**A look at maximum atomic spin moment, degree of spin polarisation near the Fermi level and density of states near the Fermi level in crystals of two elements**

For 6 crystals of two elements, we calculated the maximum atomic spin moment, degree of spin polarisation near the Fermi level and density of states near the Fermi level. The calculations used BLYP and were carried out in VASP. Before these calculations, the structures had already been relaxed with PBE. No calculation was needed for the mean atomic mass. The chemical formula fixes it.

```
crystal,structure,max. spin moment of an atom (μB),degree of spin polarisation (%),mean atomic mass (u),DOS within 0.2 eV of the Fermi level (states/eV per atom)
AlFe,CsCl type,0.719,72.79,41.41,1.1
FeNi3,Pmmn,2.756,63.35,57.98,0.9
FeNi3,Cu3Au type,2.843,62.61,57.98,0.8
FeNi3,I4/mmm,2.771,68.45,57.98,1.0
TiSn,P-3m1,0.793,29.04,83.29,1.0
CrTe,rock salt,3.715,85.38,89.80,0.4
```

At the top of the density of states near the Fermi level scale sits AlFe, with 1.1 states/eV per atom. At the bottom sits CrTe, with 0.4 states/eV per atom. The density of states near the Fermi level and the maximum atomic spin moment mostly pull in opposite directions. A higher density of states near the Fermi level usually comes with a smaller maximum atomic spin moment. FeNi3 (I4/mmm) and FeNi3 (Pmmn) go against this tendency. FeNi3 (I4/mmm) has the higher density of states near the Fermi level, 1.0 states/eV per atom against 0.9 states/eV per atom. Yet its maximum atomic spin moment is larger, 2.771 μB against 2.756 μB.